This table gives the density and density of states near the Fermi level of 15 crystals that contain carbon. All values were calculated with r2SCAN using VASP. Whether all of these crystals can be prepared is not something these calculations show. Several exist only as hypothetical structures.

| crystal | structure | density (g/cm³) | DOS within 0.2 eV of the Fermi level (states/eV per atom) |
|---|---|---|---|
| SiGeC | P3m1 | 3.87 | 0.2 |
| Ti4Si3C | Fmmm | 4.28 | 0.5 |
| Si3Ge5C2 | Cm | 4.60 | 0.1 |
| ZrC | wurtzite | 5.55 | 0.1 |
| Nb3GeSnC3 | Pmm2 | 6.25 | 0.4 |
| LaNi2B2C | I4/mmm | 6.90 | 0.4 |
| Ge4Sn2Pb3C | Imm2 | 6.97 | 0.2 |
| HfNbAlC | P-3m1 | 8.31 | 0.3 |
| GePb4C3 | Amm2 | 8.87 | 0.2 |
| TaCrAlC | P-3m1 | 8.90 | 0.4 |
| TiTaC2 | Pmmn | 9.82 | 0.3 |
| HfTaAlC | P-3m1 | 10.79 | 0.3 |
| ZrHf3C3O | Pmmm | 11.37 | 0.2 |
| Hf2MoCN2 | P-3m1 | 12.05 | 0.4 |
| Ta2MoCN2 | Amm2 | 12.10 | 0.2 |

The density ranges from 3.87 g/cm³ for SiGeC to 12.10 g/cm³ for Ta2MoCN2. I could not identify a clear trend linking the densities of states near the Fermi level to the densities in this set. The mean density is 4.25 g/cm³ among the 3 crystals that contain silicon and 8.99 g/cm³ among the others.